Films that contain copper: surface energy, minimum direct gap and electron affinity

This table gives surface energy, minimum direct gap and electron affinity for 8 films that contain copper, all values calculated with PBE in Quantum ESPRESSO.

| crystal | crystal structure | film | surface energy (J/m²) | minimum direct gap (eV) | electron affinity (eV) |
|---|---|---|---|---|---|
| CuCl(11-20) | wurtzite | 5.7 Å | -0.07 | 2.14 | 3.45 |
| CuAgBr2(11-20) | P3m1 | 8.3 Å | 0.01 | 1.29 | 3.99 |
| CuBiTeSe(010) | Pmc2_1 | 8.7 Å | 0.13 | 0.41 | 4.44 |
| AlCuTe2(110) | I-42d | 10.8 Å | 0.32 | 1.27 | 4.07 |
| InCuSeS(010) | Cc | 12.2 Å | 0.34 | 0.47 | 4.54 |
| ZnCu2PbS4(100) | I-4 | 5.5 Å | 0.37 | 0.87 | 4.31 |
| AlCuS2(110) | I-42d | 9.4 Å | 0.48 | 1.73 | 4.04 |
| AlInCu2O4(010) | C2/m | 7.7 Å | 0.78 | 0.25 | 4.37 |

CuCl(11-20) has the largest minimum direct gap in the table, at 2.14 eV, and AlInCu2O4(010) the smallest, at 0.25 eV. Electron affinity and minimum direct gap tend to move in opposite directions, a larger electron affinity mostly going with a smaller minimum direct gap. InCuSeS(010) departs from this: its electron affinity is larger than that of AlInCu2O4(010) (4.54 eV against 4.37 eV), yet its minimum direct gap is larger (0.47 eV against 0.25 eV).